We calculated the ionisation energy, minimum direct gap and electron affinity of 6 films that contain oxygen. The method was PBE0@PBE, and the program was GPAW 26.7.0. The geometries used here come from an earlier relaxation with r2SCAN.

```
crystal         crystal structure    film  ionisation energy (eV)  minimum direct gap (eV)  electron affinity (eV)
SnO2(001)                P4_2/mnm   6.4 Å                     8.6                    3.167                    5.48
Al2SiGeO7(010)                 Cm  11.8 Å                     8.8                    5.690                    3.23
Ba2YTaO6(110)               Fm-3m   6.0 Å                     6.5                    4.345                    2.19
Y2O3(010)                    Pccn  12.1 Å                     5.7                    4.679                    1.24
MgO(001)                rock salt   8.4 Å                     6.9                    5.861                    1.03
K2HBrO(100)                P2_1/m  19.0 Å                     6.2                    5.705                    0.53
```

Of all crystals listed, SnO2(001) has the largest electron affinity (5.48 eV). K2HBrO(100) has the smallest electron affinity (0.53 eV). Crystals with a larger electron affinity tend to have a smaller minimum direct gap. The trend is not strict. The trend does not hold for Al2SiGeO7(010) and Ba2YTaO6(110). Al2SiGeO7(010) has a larger electron affinity than Ba2YTaO6(110) (3.23 eV and 2.19 eV). Its minimum direct gap of 5.690 eV is still larger than the 4.345 eV of Ba2YTaO6(110).